# Bismuth vacancies in crystals that contain oxygen: gap between filled and empty levels, outward shift of the neighbours and maximum shift of a host atom

The table below lists the gap between filled and empty levels, outward shift of the neighbours and maximum shift of a host atom of 6 bismuth vacancies in crystals that contain oxygen, calculated with r2SCAN in the unnamed plane-wave code.

| crystal | crystal structure | defect | gap between filled and empty levels (eV) | mean outward shift of neighbours (Å) | max. shift of a host atom (Å) |
|---|---|---|---|---|---|
| GeBi2O5 | Cmc2_1 | Bi vacancy, cell of 31 atoms | 0.281 | 0.40 | 0.87 |
| KBi2SbO6 | R3 | Bi vacancy (site 1 of 2), cell of 39 atoms | 0.000 | 0.33 | 0.96 |
| BiFeO3 | R3c | Bi vacancy, cell of 29 atoms | 0.000 | 0.26 | 0.35 |
| LiBiO3 | R-3 | Bi vacancy, cell of 39 atoms | 0.557 | 0.23 | 0.35 |
| NaTi2BiO6 | R3 | Bi vacancy, cell of 39 atoms | 0.376 | 0.10 | 0.40 |
| Ba2TaBiO6 | R-3 | Bi vacancy, cell of 39 atoms | 0.000 | 0.01 | 0.33 |

There is a general tendency for the maximum shift of a host atom to be larger in crystals whose outward shift of the neighbours is larger, with some departures. One departure from the trend: the Bi vacancy in BiFeO3 has a larger outward shift of the neighbours than the Bi vacancy in NaTi2BiO6 (0.26 Å versus 0.10 Å), while its maximum shift of a host atom is smaller (0.35 Å versus 0.40 Å). At the upper end of the outward shift of the neighbours values is the Bi vacancy in GeBi2O5 with 0.40 Å. At the lower end is the Bi vacancy in Ba2TaBiO6 with 0.01 Å.